**Point defects in crystals that contain selenium, computed change in volume per atom, distance to the site's neighbours and maximum gap near the Fermi level**

For 11 point defects in crystals that contain selenium, change in volume per atom, distance to the site's neighbours and maximum gap near the Fermi level were computed. The method was PBE+D3(BJ), and the program was VASP 6.6.1. The table shows the results.

| crystal | crystal structure | defect | change in volume (%) | mean distance to neighbours (Å) | max. gap near the Fermi level (eV) |
|---|---|---|---|---|---|
| MoSeS | R3m | 14.3% Sb | 0.22 | 2.7397 | 0.5 |
| SnSeS | P3m1 | 16.7% P, +0.75% biaxial strain in the (0001) plane | -5.19 | 2.5929 | 0.3 |
| Sb2TeSe2 | R3m | Cl-doped, +3% biaxial strain in the (0001) plane, cell of 35 atoms | -0.10 | 2.9451 | 0.3 |
| W2SeS3 | Pmn2_1 | As-doped, cell of 24 atoms | -0.88 | 2.5444 | 0.7 |
| In2TeSe | R3m | 25% Zn, −4.5% biaxial strain in the (0001) plane | -4.78 | 2.5886 | 0.4 |
| ScAsTeSe2 | R3m | Bi-doped, cell of 35 atoms | 0.00 | 2.8224 | 0.3 |
| Se | P3_121 | Cl-doped, +3% biaxial strain in the (0001) plane, cell of 27 atoms | -0.46 | 2.7601 | 0.4 |
| Sb2As2Te3Se3 | R3m | I-doped, cell of 30 atoms | 1.57 | 3.1162 | 0.3 |
| WMo3Te4Se4 | P3m1 | Bi-doped, cell of 36 atoms | -0.02 | 2.8759 | 0.2 |
| Hf2SeS3 | P3m1 | Sc-doped, −1.5% biaxial strain in the (0001) plane, cell of 24 atoms | -1.33 | 2.5473 | 0.4 |
| GaInSeS | P-6m2 | Hg-doped, cell of 32 atoms | -1.28 | 2.7105 | 0.4 |

Crystals with a larger distance to the site's neighbours mostly have a larger change in volume per atom as well. SnSeS with 16.7% P and As-doped W2SeS3 break the trend. The distance to the site's neighbours is larger for SnSeS with 16.7% P (2.5929 Å) than for As-doped W2SeS3 (2.5444 Å). The change in volume per atom is smaller for SnSeS with 16.7% P (-5.19 %) than for As-doped W2SeS3 (-0.88 %).